# Table of volumes per atom for crystals of space group R32 that contain nitrogen

For 6 crystals of space group R32 that contain nitrogen, the volumes per atom were calculated with PBE, using the unnamed plane-wave code, and are summarised in the table. The mean atomic mass follows directly from the formula of each crystal and is not a calculated result.

```
crystal	volume per atom (Å³)	mean atomic mass (u)
Ca2Si3N3	15.01	25.8
TiW2N3	10.02	76.3
Ca3ScN2	34.73	32.2
Ca3MgN2	19.76	28.8
HfB3N	10.03	45.0
Ti2WN3	9.85	53.6
```

Crystals with a larger volume per atom tend to have a lower mean atomic mass, though not without exceptions. An exception is seen for Ca3ScN2 and Ca2Si3N3: Ca3ScN2 has the larger volume per atom of the two (34.73 Å³ against 15.01 Å³), yet its mean atomic mass is higher (32.2 u against 25.8 u). For Ca3ScN2, a volume per atom of 34.73 Å³ is obtained, the largest in the table. The smallest, 9.85 Å³, is obtained for Ti2WN3.